# Table of net spin moment per atom, formation energy and volume per atom for crystals that contain sodium

The net spin moment per atom, formation energy and volume per atom of 6 crystals that contain sodium follow. They were calculated with VASP, using PBE+U.

```
crystal     structure  net moment per atom (μB)  formation energy (eV/atom)  volume per atom (Å³)
NaEuHf2F11       I4/m                       0.5                       -4.02                  13.0
Na2VNi3O8          Pc                       0.2                       -1.53                  11.9
Na2CaCrF7        Ima2                       0.3                       -3.36                  15.3
Na2V3NiO10         Pm                       0.2                       -2.06                  13.7
NaVCrO4          Pnma                       0.6                       -2.38                  10.5
Na3FeAg3O4     P6_3mc                       0.0                       -1.06                  17.9
```

- NaVCrO4 has the largest net spin moment per atom in the table, 0.6 μB. Na3FeAg3O4 has the smallest net spin moment per atom, 0.0 μB.
- The formation energy and the net spin moment per atom tend to move in opposite directions. A higher formation energy usually comes with a smaller net spin moment per atom.
- Compare NaVCrO4 and NaEuHf2F11. The formation energy of NaVCrO4 is higher: -2.38 eV/atom against -4.02 eV/atom. But its net spin moment per atom is larger: 0.6 μB against 0.5 μB.